## Table: effective electron mass and band gap for crystals of space group P-3m1

I calculated the effective electron mass and band gap of 15 crystals of space group P-3m1 with PBEsol in FLEUR. The results are in the table. Structure relaxation was done earlier, with PBE.

```
crystal    electron mass (mₑ)  band gap (eV)
MgPb2Br6                0.529          2.590
Mg2ZnO3                 0.294          2.835
LuScAl2O6               0.402          3.733
YGa2N3                  0.282          1.056
YIn2N3                  0.113          0.700
ScInN2                  0.364          0.647
Na3ICl2                 0.363          2.846
Ca2PbF6                 0.735          4.706
Li2GaInO4               0.310          1.963
KNaCl2                  0.423          4.755
AlGaCu2O4               0.521          1.155
Gd2O3                   3.075          2.880
Ca2PbCl6                0.837          3.856
LuYAl2O6                0.378          3.355
Y2InN3                  0.284          0.631
```

Of the crystals in the table, Gd2O3 has the largest effective electron mass, 3.075 mₑ, and YIn2N3 the smallest effective electron mass, 0.113 mₑ. As a tendency, a larger effective electron mass goes with a larger band gap. Compare Gd2O3 with KNaCl2: effective electron mass 3.075 mₑ against 0.423 mₑ, band gap 2.880 eV against 4.755 eV. The effective electron mass of Gd2O3 is larger, and still its band gap is smaller. The effective electron mass of ScInN2 is 0.364 mₑ, that of Na3ICl2 0.363 mₑ, almost equal. Their band gaps differ clearly, 0.647 eV against 2.846 eV.

Band gaps from PBEsol usually fall below the measured values.